All values of change in volume per atom and distance to the site's neighbours in this table come from CHGNet 0.3.0 calculations performed with the chgnet package on 16 point defects in crystals that contain titanium.

```
crystal	crystal structure	defect	change in volume (%)	mean distance to neighbours (Å)
KLaTi2O6	P4/mmm	Ca-doped, cell of 40 atoms	-0.35	2.79
Ti4C3N	Pm-3m	O-doped, cell of 32 atoms	0.50	2.25
TiVO3	R3c	12.5% Pb	2.73	2.47
TiZnO3	R-3	Bi-doped, cell of 40 atoms	3.22	2.27
ZrHfTiN3	Imm2	O-doped, cell of 30 atoms	0.15	2.31
HfTi3O8	Immm	Sn-doped, cell of 36 atoms	1.40	2.08
HfTiPb2O6	Pmm2	8.33% Cl	12.09	2.75
TiPtSi	half-Heusler	Co-doped, cell of 24 atoms	-2.18	2.41
TiW	Cmmm	12.5% Hf	1.94	2.84
Ti3NbN4	R-3m	W-doped, cell of 32 atoms	-0.30	2.19
Ti5Ge3	P6_3/mcm	10% V	-1.70	2.62
Ti2Sn	P6_3/mmc	8.33% In	-0.08	2.97
BaTiGe	P4/nmm	12.5% In, −1.6% biaxial strain in the (001) plane	1.06	2.88
HfTiCN	P4/mmm	25% V, −1% biaxial strain in the (001) plane	-0.85	2.19
SrTiO3	cubic perovskite	W-doped, cell of 40 atoms	1.40	2.01
Ti2TaSiC2	P3m1	25% Ga	1.17	2.85
```

Within this set, the change in volume per atom does not follow the distance to the site's neighbours in any obvious way. The 4 crystals that contain nitrogen have a mean distance to the site's neighbours of 2.23 Å, compared with 2.58 Å for the rest.